This table contains 11 point defects in crystals that contain boron together with their defect formation energy and maximum shift of a host atom, each calculated with rev-vdW-DF2 as implemented in VASP.

| crystal | crystal structure | defect | defect formation energy (eV) | max. shift of a host atom (Å) |
|---|---|---|---|---|
| GaBS2 | P-6m2 | Ga vacancy, cell of 31 atoms | 3.099 | 1.175 |
| ScB7N8 | Cm | N vacancy (site 5 of 8), cell of 47 atoms | 5.491 | 0.871 |
| AlB3N4 | Pm | B vacancy (site 3 of 3), cell of 31 atoms | 7.855 | 0.539 |
| BPS4 | I222 | P vacancy, +2.4% biaxial strain in the (001) plane, cell of 35 atoms | 2.717 | 0.462 |
| GaBSbN | R3m | B-on-Ga antisite, cell of 28 atoms | 2.083 | 0.439 |
| AlB2N3 | Cm | B vacancy, cell of 35 atoms | 8.520 | 0.435 |
| BN | Fmm2 | H interstitial, cell of 25 atoms | 3.147 | 0.351 |
| BSbN2 | P3m1 | N vacancy (site 4 of 4), cell of 31 atoms | 5.882 | 0.258 |
| BP | P-6m2 | O interstitial, cell of 37 atoms | −1.337 | 0.214 |
| Al2GaBN4 | Pm | N vacancy (next to 4 Al), cell of 31 atoms | 5.542 | 0.100 |
| NbBSe | R-3m | B vacancy, cell of 23 atoms | 2.389 | 0.072 |

The B vacancy in AlB2N3 has the highest defect formation energy of all entries, 8.520 eV, while the O interstitial in BP has the lowest defect formation energy, −1.337 eV. Within this table, the defect formation energy cannot be inferred from the maximum shift of a host atom. The two show no clear trend. The B-on-Ga antisite in GaBSbN and the B vacancy in AlB2N3 have nearly the same maximum shift of a host atom (0.439 Å and 0.435 Å) but clearly different values of defect formation energy (2.083 eV and 8.520 eV).